## Table of maximum zone-centre phonon frequency without LO shift, minimum direct gap, elastic constant C13 and mean nearest-neighbour distance for crystals that contain oxygen

Here we collect 9 crystals that contain oxygen and list their maximum zone-centre phonon frequency without LO shift, minimum direct gap, elastic constant C13 and mean nearest-neighbour distance. All values were calculated with PBEsol, using GPAW.

<table>
<tr><th>crystal</th><th>structure</th><th>max. phonon at Γ, no LO shift (cm⁻¹)</th><th>minimum direct gap (eV)</th><th>C13 (GPa)</th><th>mean nearest-neighbour distance (Å)</th></tr>
<tr><td>CaHfSO2</td><td>P4/mmm</td><td>569.09</td><td>2.7</td><td>34</td><td>2.3023</td></tr>
<tr><td>Y2ScAlO6</td><td>R-3</td><td>720.07</td><td>4.4</td><td>61</td><td>1.9869</td></tr>
<tr><td>ScAl2InO6</td><td>R3</td><td>695.29</td><td>3.5</td><td>125</td><td>1.9284</td></tr>
<tr><td>BSbO4</td><td>I4_1/amd</td><td>961.87</td><td>1.7</td><td>162</td><td>1.5775</td></tr>
<tr><td>MgAs2O6</td><td>P-42_1m</td><td>886.37</td><td>0.2</td><td>117</td><td>1.8025</td></tr>
<tr><td>HfZn2SnO6</td><td>R3</td><td>721.07</td><td>2.7</td><td>126</td><td>2.0018</td></tr>
<tr><td>HfO2</td><td>rutile</td><td>796.55</td><td>3.8</td><td>158</td><td>2.0873</td></tr>
<tr><td>Sr3SeO2</td><td>P-3m1</td><td>382.94</td><td>1.8</td><td>44</td><td>2.6951</td></tr>
<tr><td>LaScO3</td><td>P-6m2</td><td>649.29</td><td>1.9</td><td>52</td><td>2.2083</td></tr>
</table>

If we sort the table by elastic constant C13, BSbO4 comes out on top with 162 GPa and CaHfSO2 at the bottom with 34 GPa. You will see that maximum zone-centre phonon frequency without LO shift and elastic constant C13 tend to rise together: where the maximum zone-centre phonon frequency without LO shift is higher, the elastic constant C13 is mostly higher as well. A counterexample is MgAs2O6, which has a higher maximum zone-centre phonon frequency without LO shift than HfZn2SnO6 (886.37 cm⁻¹ against 721.07 cm⁻¹) and still an elastic constant C13 that is lower (117 GPa against 126 GPa). The maximum zone-centre phonon frequency without LO shift hardly differs between Y2ScAlO6 (720.07 cm⁻¹) and HfZn2SnO6 (721.07 cm⁻¹). The elastic constant C13, on the other hand, does: 61 GPa against 126 GPa.